Data for cadmium-doped crystals: calculated distance to the site's neighbours, maximum atomic spin moment, change in volume per atom and maximum gap near the Fermi level

This table collects calculated distance to the site's neighbours, maximum atomic spin moment, change in volume per atom and maximum gap near the Fermi level for 6 cadmium-doped crystals. The method throughout is r2SCAN+D3(BJ), and the program is the unnamed code.

```
crystal   crystal structure                      defect  mean distance to neighbours (Å)  max. spin moment of an atom (μB)  change in volume (%)  max. gap near the Fermi level (eV)
GaInF6                  R-3  Cd-doped, cell of 32 atoms                             2.14                             0.178                 0.152                                5.02
Y2O3                  P-3m1  Cd-doped, cell of 45 atoms                             2.52                             0.138                 0.478                                4.43
TiAl2O5                Cmcm  Cd-doped, cell of 48 atoms                             2.17                             0.200                 3.353                                2.86
As2S3                P2_1/c  Cd-doped, cell of 40 atoms                             2.55                             0.270                −0.464                                1.20
SnS2                 P6_3mc  Cd-doped, cell of 54 atoms                             2.62                             0.236                −0.414                                1.08
Al8Se5S3               P3m1  Cd-doped, cell of 48 atoms                             2.61                             0.077                 0.533                                1.01
```

The change in volume per atom ranges from −0.464 % for Cd-doped As2S3 to 3.353 % for Cd-doped TiAl2O5. The change in volume per atom and the maximum atomic spin moment tend to run in opposite directions here. Where the change in volume per atom is larger, the maximum atomic spin moment is mostly smaller. One exception is Cd-doped TiAl2O5. Its change in volume per atom is larger than that of Cd-doped Y2O3 (3.353 % against 0.478 %), yet its maximum atomic spin moment is larger (0.200 μB against 0.138 μB). A mean change in volume per atom of −0.115 % is found for the 3 crystals that contain sulfur, against 1.328 % for all other crystals in the table.